# The net spin moments per atom of crystals that contain yttrium from calculation

I ran LAK calculations in VASP for 6 crystals that contain yttrium, and the table gives their net spin moments per atom. The geometries come from a prior relaxation carried out with PBEsol. Unlike the other columns, the mean atomic mass follows from the formula alone and needs no calculation.

```
crystal    structure  mean atomic mass (u)  net moment per atom (μB)
Ce2YScO6        P3m1                  51.0                     0.200
CaY2CrO6         R-3                  36.6                     0.200
YFe2        P6_3/mmc                  66.9                     1.145
GdYPt2Pb2        R3m                 175.1                     1.364
GdYPt2Sn2        R3m                 145.6                     1.367
GdYN2         P4/mmm                  68.5                     1.750
```

- For the crystals that contain gadolinium, 3 in all, the mean net spin moment per atom comes to 1.494 μB, against 0.515 μB for the remaining ones.
- Crystals with a larger net spin moment per atom mostly have a higher mean atomic mass as well.
- The tendency does not hold for GdYN2 and GdYPt2Pb2. With 1.750 μB against 1.364 μB, GdYN2 has the larger net spin moment per atom, but its mean atomic mass, 68.5 u, is lower than that of GdYPt2Pb2, 175.1 u.